Computed values for crystals that contain copper: mean nearest-neighbour distance and maximum zone-centre phonon frequency without LO shift

For 17 crystals that contain copper I ran PBE+D3(BJ) calculations in CP2K 2026.2. The table shows the resulting mean nearest-neighbour distance and maximum zone-centre phonon frequency without LO shift. The mean atomic mass column comes straight from the chemical formula, not from the calculations.

\begin{tabular}{lrrr}
\hline
crystal & mean nearest-neighbour distance (Å) & max. phonon at Γ, no LO shift (cm⁻¹) & mean atomic mass (u) \\
\hline
CuAuSn8 (C222) & 2.8178 & 175.9 & 121.0 \\
CuSn4 (Ccce) & 2.7876 & 153.3 & 107.7 \\
GaCuI4 (P2/m) & 2.8267 & 152.8 & 106.8 \\
LaZnCu (Imm2) & 2.7569 & 183.2 & 89.3 \\
CdCu2SnSe4 (I-42m) & 2.4653 & 220.5 & 84.3 \\
ZnAlCuSb2 (Pmmm) & 2.6623 & 282.6 & 79.9 \\
In2CuSbS2 (I-4m2) & 2.4941 & 283.2 & 79.8 \\
CuSe (P4/nmm) & 2.4355 & 218.3 & 71.3 \\
GaCu2BSe4 (I-4) & 2.2122 & 535.9 & 65.4 \\
CuBiO3 (R-3c) & 1.9682 & 492.4 & 64.1 \\
LaCuO2 (R-3m) & 1.9793 & 635.6 & 58.6 \\
InCuO2 (P6\_3/mmc) & 1.9402 & 695.5 & 52.6 \\
Cu2O (Pn-3m) & 1.8511 & 638.7 & 47.7 \\
GaInCu2O4 (P-3m1) & 1.9246 & 708.5 & 47.0 \\
GaCuCl4 (P2/m) & 2.4036 & 285.1 & 45.8 \\
LiCu2 (P6/mmm) & 2.4088 & 363.8 & 44.7 \\
Al3Cu (I4/mmm) & 2.7339 & 351.6 & 36.1 \\
\hline
\end{tabular}

The maximum zone-centre phonon frequency without LO shift ranges from 152.8 cm⁻¹ for GaCuI4 up to 708.5 cm⁻¹ for GaInCu2O4. Crystals with a higher maximum zone-centre phonon frequency without LO shift mostly have a smaller mean nearest-neighbour distance, though not in every case. One case that doesn't fit is Al3Cu compared with CuSe. The maximum zone-centre phonon frequency without LO shift of Al3Cu is 351.6 cm⁻¹ and that of CuSe is 218.3 cm⁻¹, but the mean nearest-neighbour distance of Al3Cu (2.7339 Å) is larger than the 2.4355 Å of CuSe. Taking only the 5 crystals that contain oxygen, the average maximum zone-centre phonon frequency without LO shift is 634.1 cm⁻¹. The remaining crystals average 267.2 cm⁻¹.